## Data memo: change in volume per atom and distance to the site's neighbours of point defects in crystals that contain yttrium

The table lists the change in volume per atom and distance to the site's neighbours of 13 point defects in crystals that contain yttrium, calculated with PET-OMat-S in UPET.

| crystal | crystal structure | defect | change in volume (%) | mean distance to neighbours (Å) |
|---|---|---|---|---|
| YSc2N3 | Pmmm | Se-doped, cell of 24 atoms | 5.726 | 2.596 |
| YClO | P4/nmm | Zr-doped, cell of 24 atoms | −1.378 | 2.099 |
| YZr2Ti | P3m1 | 4.17% Lu | 0.376 | 3.190 |
| YRu3B2 | P6/mmm | 16.7% Lu | −0.269 | 3.128 |
| EuY2Se4 | I-42d | Ca-doped, cell of 28 atoms | 0.527 | 3.106 |
| Y3Sc4N7 | R3m | 4.76% C | 0.594 | 2.374 |
| LaYS3 | P3m1 | Ca-doped, cell of 30 atoms | 0.618 | 2.781 |
| YSc3InN5 | I4mm | Ba-doped, cell of 50 atoms | 3.089 | 2.587 |
| Y2Ge2O7 | C2/m | Ti-doped, cell of 33 atoms | −3.742 | 2.008 |
| YVO4 | I4_1/a | P-doped, cell of 24 atoms | 5.265 | 2.228 |
| Y2ScInN4 | I-4m2 | Al-doped, cell of 32 atoms | −1.262 | 2.282 |
| YSc2InN4 | I-4m2 | S-doped, cell of 32 atoms | 3.350 | 2.514 |
| YAlO3 | R3 | 8.33% P | 4.581 | 2.576 |

The distance to the site's neighbours is largest for YZr2Ti with 4.17% Lu, at 3.190 Å, and smallest for Ti-doped Y2Ge2O7, at 2.008 Å. In this table, the distance to the site's neighbours and the change in volume per atom show no clear relation.